For this report I calculated the linear thermal expansion coefficient at 300 K, Poisson's ratio and Grüneisen parameter of 9 crystals of two elements, using PBE in Quantum ESPRESSO, and the results are gathered in the table below.

```
crystal	linear thermal expansion at 300 K (×10⁻⁶/K)	Poisson's ratio	Grüneisen parameter at 300 K
BeS (wurtzite)	6.4	0.22	0.86
BeTe (zinc blende)	8.0	0.21	0.90
Rb2Te (antifluorite)	30.6	0.29	1.36
SrTe (rock salt)	16.6	0.24	1.50
CaO (rock salt)	13.1	0.22	1.65
K2O (antifluorite)	35.1	0.30	1.69
CdO (rock salt)	14.0	0.34	2.00
AlIr (CsCl type)	8.4	0.33	2.12
InP (rock salt)	19.7	0.29	2.32
```

- Of the crystals in the table, CdO has the highest Poisson's ratio (0.34) and BeTe has the lowest Poisson's ratio (0.21).
- Broadly speaking, the Poisson's ratio and the Grüneisen parameter rise together, though there are some exceptions.
- Rb2Te and CaO are a case where the tendency fails, since Rb2Te has the higher Poisson's ratio (0.29 compared with 0.22) but a Grüneisen parameter that is smaller (1.36 compared with 1.65).